This table gives 10 films that contain chlorine with their minimum direct gap and ionisation energy, calculated in GPAW 26.7.0 with PBE0@PBE. Geometries come from an earlier relaxation with r2SCAN.

```json
[
  {"crystal": "Cs2TeCl6(111)", "crystal structure": "Fm-3m", "film": "12.0 Å", "minimum direct gap (eV)": 4.35, "ionisation energy (eV)": 6.917},
  {"crystal": "AgCl(001)", "crystal structure": "rock salt", "film": "13.6 Å", "minimum direct gap (eV)": 4.65, "ionisation energy (eV)": 7.010},
  {"crystal": "BaClF(100)", "crystal structure": "P4/nmm", "film": "10.9 Å", "minimum direct gap (eV)": 6.78, "ionisation energy (eV)": 7.429},
  {"crystal": "Li3ICl2(110)", "crystal structure": "I4/mmm", "film": "8.2 Å", "minimum direct gap (eV)": 6.63, "ionisation energy (eV)": 7.591},
  {"crystal": "Na3BrCl2(110)", "crystal structure": "I4/mmm", "film": "11.4 Å", "minimum direct gap (eV)": 6.70, "ionisation energy (eV)": 7.841},
  {"crystal": "NaCl(001)", "crystal structure": "rock salt", "film": "14.0 Å", "minimum direct gap (eV)": 7.16, "ionisation energy (eV)": 8.136},
  {"crystal": "KClO3(010)", "crystal structure": "P2_1/m", "film": "11.2 Å", "minimum direct gap (eV)": 7.77, "ionisation energy (eV)": 8.187},
  {"crystal": "Rb2SnCl6(111)", "crystal structure": "Fm-3m", "film": "17.5 Å", "minimum direct gap (eV)": 4.77, "ionisation energy (eV)": 8.274},
  {"crystal": "CsClO4(001)", "crystal structure": "F-43m", "film": "12.1 Å", "minimum direct gap (eV)": 8.08, "ionisation energy (eV)": 8.746},
  {"crystal": "BaCl2(001)", "crystal structure": "Pnma", "film": "4.7 Å", "minimum direct gap (eV)": 7.90, "ionisation energy (eV)": 9.162}
]
```

A higher ionisation energy generally goes with a larger minimum direct gap here, though not in every case. One exception: the ionisation energy of Rb2SnCl6(111) is higher than that of BaClF(100), 8.274 eV against 7.429 eV, yet its minimum direct gap, 4.77 eV, is smaller than 6.78 eV.